# Results for films with (100) faces: minimum direct gap, ionisation energy and electron affinity

The table lists 12 films with (100) faces with their minimum direct gap, ionisation energy and electron affinity. All values were calculated with AM05 in SIESTA. Relaxation of the structures was done earlier, with PBEsol.

| crystal | crystal structure | film | minimum direct gap (eV) | ionisation energy (eV) | electron affinity (eV) |
|---|---|---|---|---|---|
| HfO2(100) | Pca2_1 | 5.2 Å | 4.093 | 7.227 | 3.134 |
| ZrHfO4(100) | Cmmm | 6.8 Å | 3.949 | 7.139 | 3.191 |
| MgZn2S3(100) | I-4m2 | 7.7 Å | 3.019 | 6.193 | 3.174 |
| Zn2CdSeS2(100) | Imm2 | 7.9 Å | 2.192 | 5.859 | 3.667 |
| MgGeN2(100) | Pna2_1 | 8.2 Å | 1.476 | 4.617 | 3.199 |
| Sr2Zn2AsPF2(100) | – | 8 Å, P at the surface | 1.463 | 3.250 | 1.787 |
| SrZnAsF(100) | – | 8 Å, As at the surface | 1.394 | 3.341 | 1.947 |
| GaIn2As3(100) | Imm2 | 8.4 Å | 1.135 | 4.810 | 3.675 |
| Ga3In2As5(100) | C2 | 18.5 Å | 0.962 | 4.602 | 3.640 |
| AlGaInSb3(100) | Imm2 | 8.9 Å | 0.746 | 4.448 | 3.713 |
| Al2GaP2N(100) | Imm2 | 7.2 Å | 0.656 | 5.045 | 4.389 |
| Sr2Zn2BiAsF2(100) | – | 8 Å, Bi at the surface | 0.245 | 2.516 | 2.271 |

At the top of the range in minimum direct gap is HfO2(100), with 4.093 eV. At the bottom is Sr2Zn2BiAsF2(100), with 0.245 eV. The ionisation energy and the minimum direct gap tend to rise together. A higher ionisation energy usually comes with a larger minimum direct gap. Al2GaP2N(100) and Sr2Zn2AsPF2(100) go against this. Al2GaP2N(100) has a higher ionisation energy (5.045 eV against 3.250 eV), yet its minimum direct gap is smaller (0.656 eV against 1.463 eV).